**Crystals of space group P-6m2: band gaps**

For this report, 7 crystals of space group P-6m2 were studied. Their band gaps, as calculated with r2SCAN in the unnamed code, are shown in the table. The crystal structures used here had been relaxed beforehand with a different method, PBE+D3(BJ). The mean atomic mass does not come from the calculations, since it is fixed by the chemical formula.

\begin{tabular}{lrr}
\hline
crystal & mean atomic mass (u) & band gap (eV) \\
\hline
AlB3P4 & 23 & 0.64 \\
ZrW3Se8 & 106 & 0.00 \\
MoSeS & 69 & 0.53 \\
AlB3N4 & 14 & 3.52 \\
AlB3Sb4 & 68 & 0.00 \\
AlB3As4 & 45 & 0.54 \\
NbTeS & 84 & 0.00 \\
\hline
\end{tabular}

The series AlB3N4 3.52 eV, AlB3P4 0.64 eV, AlB3As4 0.54 eV, AlB3Sb4 0.00 eV changes only one element, which moves down a group of the periodic table. The band gap decreases at each step. The mean atomic mass and the band gap tend to move in opposite directions, so a higher mean atomic mass usually comes with a smaller band gap. MoSeS and AlB3Sb4 go against this tendency. MoSeS has the higher mean atomic mass of the two (69 u against 68 u), but its band gap (0.53 eV) is larger than that of AlB3Sb4 (0.00 eV).